## Volume per atom and formation energy, computed for crystals of space group I4/mmm that contain aluminium

The table lists volume per atom and formation energy for 11 crystals of space group I4/mmm that contain aluminium. All values were calculated at the PBE level with GPAW 26.7.0.

<table>
<tr><th>crystal</th><th>volume per atom (Å³)</th><th>formation energy (eV/atom)</th></tr>
<tr><td>Sc2AlIn5</td><td>22.11</td><td>-0.303</td></tr>
<tr><td>Al2Cu</td><td>14.76</td><td>-0.097</td></tr>
<tr><td>Ti2TaNbAl4Ru8</td><td>14.45</td><td>-0.711</td></tr>
<tr><td>TiAl2</td><td>16.29</td><td>-0.251</td></tr>
<tr><td>NbAl2</td><td>16.54</td><td>-0.130</td></tr>
<tr><td>AlCo2Ni</td><td>11.47</td><td>-0.241</td></tr>
<tr><td>Al2Mo</td><td>15.47</td><td>-0.096</td></tr>
<tr><td>ZrMn4Al8</td><td>14.25</td><td>-0.353</td></tr>
<tr><td>TaMn4Al8</td><td>13.92</td><td>-0.241</td></tr>
<tr><td>Al2Ru</td><td>14.05</td><td>-0.651</td></tr>
<tr><td>Al3Ni</td><td>14.26</td><td>-0.218</td></tr>
</table>

Volume per atom: maximum 22.11 Å³ for Sc2AlIn5, minimum 11.47 Å³ for AlCo2Ni. No clear dependence of volume per atom on formation energy is apparent in these data.